# Calculated distance to the site's neighbours, change in volume per atom and substitution energy of gold-doped crystals

For 10 gold-doped crystals, the following table gives the distance to the site's neighbours, change in volume per atom and substitution energy. All values were calculated with r2SCAN, using the unnamed code.

```
crystal       crystal structure                      defect  mean distance to neighbours (Å)  change in volume (%)  substitution energy (eV)
Al4CuPt3                     R3  Au-doped, cell of 32 atoms                            2.655                  1.14                    −0.076
MnNi                  CsCl type  Au-doped, cell of 32 atoms                            2.627                  2.27                     0.707
V3Pd                      Pm-3n  Au-doped, cell of 32 atoms                            2.699                  0.48                     0.305
Ag                          fcc  Au-doped, cell of 27 atoms                            2.909                  0.10                    −0.244
ZnTe                   wurtzite  Au-doped, cell of 36 atoms                            2.710                  0.17                     1.640
Cd3Hg3Te4Se2                 Cm  Au-doped, cell of 24 atoms                            2.709                 −1.47                     0.696
VPt3                     I4/mmm  Au-doped, cell of 32 atoms                            2.783                  0.48                     0.484
MgZn6Te2Se5                 R3m  Au-doped, cell of 42 atoms                            2.678                  0.16                     1.593
Zr2Rh                    I4/mcm  Au-doped, cell of 24 atoms                            2.858                  0.41                     0.438
CoSi                      P2_13  Au-doped, cell of 32 atoms                            2.620                  3.16                     3.047
```

Of all the crystals listed, Au-doped CoSi has the largest change in volume per atom (3.16 %) and Au-doped Cd3Hg3Te4Se2 the smallest (−1.47 %). By and large, the distance to the site's neighbours falls as the change in volume per atom rises in this table, so that a larger change in volume per atom usually means a smaller distance to the site's neighbours. Not every pair fits, however. For Au-doped VPt3 and Au-doped MgZn6Te2Se5 the change in volume per atom is 0.48 % and 0.16 %, and the distance to the site's neighbours is 2.783 Å and 2.678 Å, so the larger change in volume per atom here goes with the larger distance to the site's neighbours. The 3 crystals that contain tellurium have a mean change in volume per atom of −0.38 %, the others one of 1.15 %. Defect energies here refer to neutral defects, where atoms are exchanged with the pure elements.